### Computed product of resistivity and mean free path, mean nearest-neighbour distance and c-axis Drude plasma energy for elemental crystals

Calculated values of product of resistivity and mean free path, mean nearest-neighbour distance and c-axis Drude plasma energy are given below for 6 elemental crystals. All calculations were performed with r2SCAN in the unnamed code.

| crystal | resistivity × mean free path (×10⁻¹⁶ Ω m²) | mean nearest-neighbour distance (Å) | c-axis Drude plasma energy (eV) |
|---|---|---|---|
| In (I4/mmm) | 7.4 | 3.2142 | 10.8 |
| Ir (P4_2/mnm) | 5.8 | 2.6549 | 7.4 |
| Ir (hcp) | 3.8 | 2.7155 | 10.8 |
| In (R-3m) | 7.6 | 3.3342 | 10.4 |
| Al (hcp) | 4.9 | 2.8247 | 13.2 |
| In (hcp) | 7.2 | 3.2932 | 11.2 |

In general, the product of resistivity and mean free path is larger where the mean nearest-neighbour distance is larger. An exception is seen for Ir (hcp) and Ir (P4_2/mnm): Ir (hcp) has the larger mean nearest-neighbour distance of the two (2.7155 Å against 2.6549 Å), yet its product of resistivity and mean free path is smaller (3.8 ×10⁻¹⁶ Ω m² against 5.8 ×10⁻¹⁶ Ω m²). Averaged over the 3 crystals that contain indium, the product of resistivity and mean free path is 7.4 ×10⁻¹⁶ Ω m². The remaining crystals average 4.8 ×10⁻¹⁶ Ω m².